We calculated mean nearest-neighbour distance, electron affinity, band gap and surface energy for 16 films with (110) faces that contain selenium with PBE, using VASP 6.6.1. The table gives the results.

| crystal | crystal structure | film | mean nearest-neighbour distance (Å) | electron affinity (eV) | band gap (eV) | surface energy (J/m²) |
|---|---|---|---|---|---|---|
| InCuSe2(110) | I-42d | 4.1 Å | 2.458 | 4.088 | 1.177 | 0.3 |
| ZnBeSe2(110) | I-42d | 3.9 Å | 2.218 | 3.049 | 3.095 | 0.3 |
| CdSe(110) | zinc blende | 8.8 Å | 2.631 | 4.389 | 1.344 | 0.3 |
| CuSe2(110) | Pa-3 | 4.4 Å | 2.361 | 5.129 | 0.322 | 0.2 |
| ZrSnSe4(110) | Imma | 8.2 Å | 2.603 | 5.467 | 0.398 | 0.2 |
| InAgSe2(110) | I-42d | 8.8 Å | 2.591 | 4.599 | 1.013 | 0.3 |
| MgPb2Te2Se(110) | I4mm | 6.3 Å | 2.854 | 3.919 | 0.674 | 0.1 |
| TiSnSe4(110) | Imma | 10.6 Å | 2.539 | 5.336 | 0.479 | 0.2 |
| MgSe(110) | rock salt | 7.8 Å | 2.584 | 3.842 | 1.298 | 0.6 |
| Cd3Se2S(110) | Cmc2_1 | 12.7 Å | 2.583 | 4.513 | 1.343 | 0.3 |
| PtSnSe4(110) | Imma | 8.2 Å | 2.520 | 5.131 | 0.335 | 0.4 |
| Li2Se(110) | antifluorite | 8.5 Å | 2.534 | 2.102 | 3.160 | 0.4 |
| In2Se3(110) | Imm2 | 3.9 Å | 2.544 | 4.048 | 1.686 | 0.2 |
| Pb2SeS(110) | P4/mmm | 9.0 Å | 2.944 | 3.680 | 0.751 | 0.2 |
| SiSe2(110) | I-42d | 6.3 Å | 2.206 | 4.297 | 1.826 | 0.4 |
| ZrSeS(110) | Imma | 8.0 Å | 2.537 | 5.140 | 0.483 | 0.4 |

A larger electron affinity generally goes with a smaller band gap in this set. An exception: the electron affinity of CdSe(110) is larger than that of Pb2SeS(110) (4.389 eV against 3.680 eV), whereas its band gap is larger (1.344 eV against 0.751 eV). Of the crystals listed, Li2Se(110) has the largest band gap (3.160 eV) and CuSe2(110) the smallest band gap (0.322 eV).